Mean nearest-neighbour distance and effective electron mass of crystals of space group P2_1/c

Below are calculated mean nearest-neighbour distance and effective electron mass for 15 crystals of space group P2_1/c. Method: PBEsol, program: GPAW 26.7.0.

```
crystal     mean nearest-neighbour distance (Å)  electron mass (mₑ)
BaGa2As2                                  2.663                 0.3
LuScAl2Se6                                2.499                 1.3
WSe3                                      2.396                 0.3
HfGeO4                                    1.927                 0.4
Sn2Sb2O7                                  1.942                 1.4
RbBSe3                                    2.335                 0.9
SnSiO4                                    1.826                 0.3
GeSnO4                                    1.925                 0.2
La2MgTiO6                                 2.055                 2.0
ZrS2                                      2.518                 0.5
LuScAl2S6                                 2.359                 1.4
RbBS3                                     2.200                 1.6
CrF2                                      1.965                 2.5
SiGeO4                                    1.794                 0.4
CsGaSe3                                   2.632                 0.6
```

The effective electron mass runs from 0.2 mₑ for GeSnO4 up to 2.5 mₑ for CrF2. Effective electron mass and mean nearest-neighbour distance show no clear connection in this set of crystals. With mean nearest-neighbour distance values of 1.927 Å and 1.942 Å, HfGeO4 and Sn2Sb2O7 are almost level. Their effective electron mass is not, at 0.4 mₑ for HfGeO4 and 1.4 mₑ for Sn2Sb2O7.